This table summarises the electron affinity, ionisation energy and band gap of 8 films that contain mercury. Each value comes from an HSE06@PBE calculation run in GPAW 26.7.0. The crystal structures were relaxed beforehand with r2SCAN.

```
crystal            crystal structure    film  electron affinity (eV)  ionisation energy (eV)  band gap (eV)
HgP4(010)                     P2_1/c   7.8 Å                     4.2                    5.24           1.04
Cd2HgSeS2(010)                    Cm   6.2 Å                     4.1                    6.28           2.19
CdHgS2(100)                   Pca2_1  10.8 Å                     4.5                    6.41           1.92
Mg3HgSe2S2(11-20)               P3m1   4.1 Å                     3.2                    6.70           3.51
ZnHgSeS(11-20)                  P3m1   4.1 Å                     3.6                    6.66           3.03
ZnHgS2(11-20)                    R3m   7.9 Å                     4.2                    6.57           2.34
MgHg2S3(11-20)                  P3m1   6.2 Å                     4.1                    6.39           2.34
KHgSe(001)                      C2/m   7.2 Å                     2.2                    3.71           1.50
```

The band gap ranges from 1.04 eV for HgP4(010) to 3.51 eV for Mg3HgSe2S2(11-20). Sorting the table by ionisation energy shows the band gap generally increasing as well, with some exceptions. For HgP4(010) and KHgSe(001) the pattern is reversed: HgP4(010) has the higher ionisation energy (5.24 eV vs 3.71 eV) but the smaller band gap (1.04 eV vs 1.50 eV).